Status of the surface energy and mean nearest-neighbour distance calculations for films that contain silver

This report covers 8 films that contain silver. For each of them I calculated the surface energy and mean nearest-neighbour distance with PBEsol in VASP, and the table gives the values.

| crystal | crystal structure | film | surface energy (J/m²) | mean nearest-neighbour distance (Å) |
|---|---|---|---|---|
| CdAg(11-20) | WC type | 7.5 Å | 0.925 | 2.8329 |
| NiAg3(110) | P4/mmm | 8.0 Å | 1.303 | 2.6097 |
| Al3Cu2Ag(100) | C2 | 4.5 Å | 0.800 | 2.6079 |
| Ag3IBr2(110) | I4/mmm | 11.6 Å | 0.149 | 2.8108 |
| In3Ag2(10-10) | P-3m1 | 12.2 Å | 0.752 | 2.8157 |
| AgAu3Pd2(100) | C2/m | 11.6 Å | 1.209 | 2.8008 |
| CuAgO4(110) | Imma | 8.1 Å | 0.035 | 1.8273 |
| CaAg(100) | Cmcm | 8.1 Å | 0.760 | 2.9168 |

The values of surface energy do not follow the mean nearest-neighbour distance in any obvious way. I compared CdAg(11-20) and Ag3IBr2(110), whose mean nearest-neighbour distance is almost the same at 2.8329 Å and 2.8108 Å. Their surface energy, however, is clearly different, 0.925 J/m² for the first and 0.149 J/m² for the second.